The table below lists the maximum zone-centre phonon frequency without LO shift and density of 10 crystals of space group P-4m2, as I calculated them with GFN1-xTB in tblite.

| crystal | max. phonon at Γ, no LO shift (cm⁻¹) | density (g/cm³) |
|---|---|---|
| Ge3Sn | 230.03 | 5.36 |
| HfTi3S8 | 358.58 | 4.49 |
| Al4AsP3 | 420.51 | 2.67 |
| Ga4AsP3 | 335.82 | 4.05 |
| AlGa7As8 | 334.52 | 4.86 |
| AlIn5P6 | 365.63 | 4.26 |
| Si5Sn3 | 434.17 | 4.01 |
| In6SbAs2P3 | 337.55 | 5.17 |
| Si3Ge | 435.70 | 2.89 |
| In4AsP3 | 348.96 | 4.83 |

Of the crystals listed, Ge3Sn has the highest density (5.36 g/cm³) and Al4AsP3 the lowest density (2.67 g/cm³). Where the density is higher, the maximum zone-centre phonon frequency without LO shift tends to be lower. One deviation concerns HfTi3S8 and Ga4AsP3: with 4.49 g/cm³ against 4.05 g/cm³, HfTi3S8 has the higher density, yet its maximum zone-centre phonon frequency without LO shift, 358.58 cm⁻¹, is higher than the 335.82 cm⁻¹ of Ga4AsP3.